# Table of mean nearest-neighbour distance, surface energy and density of states near the Fermi level for films that contain selenium

Here 11 films that contain selenium are compared by their mean nearest-neighbour distance, surface energy and density of states near the Fermi level, each value calculated with PBE as implemented in GPAW.

<table>
<tr><th>crystal</th><th>crystal structure</th><th>film</th><th>mean nearest-neighbour distance (Å)</th><th>surface energy (J/m²)</th><th>DOS within 0.2 eV of the Fermi level (states/eV per atom)</th></tr>
<tr><td>CuSe(10-10)</td><td>NiAs type</td><td>10.1 Å</td><td>2.55</td><td>0.4</td><td>0.77</td></tr>
<tr><td>Nb2GeSe(100)</td><td>Imm2</td><td>3.4 Å</td><td>2.58</td><td>1.3</td><td>1.02</td></tr>
<tr><td>ZnCuSeS(11-20)</td><td>P3m1</td><td>3.8 Å</td><td>2.23</td><td>0.3</td><td>0.43</td></tr>
<tr><td>AgTe2Se(100)</td><td>I4/mmm</td><td>11.7 Å</td><td>2.84</td><td>0.3</td><td>0.54</td></tr>
<tr><td>PtTeSe(11-20)</td><td>P3m1</td><td>7.8 Å</td><td>2.54</td><td>0.8</td><td>0.68</td></tr>
<tr><td>GaSe(10-10)</td><td>NiAs type</td><td>9.8 Å</td><td>2.69</td><td>0.3</td><td>0.30</td></tr>
<tr><td>AlGeAsSe(110)</td><td>P4/mmm</td><td>5.5 Å</td><td>2.57</td><td>0.2</td><td>0.22</td></tr>
<tr><td>PdSe2(010)</td><td>Pa-3</td><td>6.3 Å</td><td>2.49</td><td>0.2</td><td>0.25</td></tr>
<tr><td>TaNbSe3(010)</td><td>P2_1/m</td><td>6.9 Å</td><td>2.50</td><td>0.7</td><td>0.48</td></tr>
<tr><td>FeCuSe2(11-20)</td><td>P3m1</td><td>5.9 Å</td><td>2.34</td><td>0.1</td><td>0.50</td></tr>
<tr><td>PdTeSe(010)</td><td>P2_1/c</td><td>12.8 Å</td><td>2.60</td><td>0.3</td><td>0.63</td></tr>
</table>

As a rule, though not without exceptions, a higher surface energy goes together with a higher density of states near the Fermi level in this table. Against the tendency, GaSe(10-10) combines a higher surface energy than FeCuSe2(11-20) (0.3 J/m² against 0.1 J/m²) with a density of states near the Fermi level that is lower (0.30 states/eV per atom against 0.50 states/eV per atom).

Another exception appears with TaNbSe3(010) and PdTeSe(010): TaNbSe3(010) has the higher surface energy (0.7 J/m² against 0.3 J/m²), yet its density of states near the Fermi level is lower than that of PdTeSe(010) (0.48 states/eV per atom against 0.63 states/eV per atom). At the top of the range stands Nb2GeSe(100), with a density of states near the Fermi level of 1.02 states/eV per atom. At the bottom stands AlGeAsSe(110), with 0.22 states/eV per atom.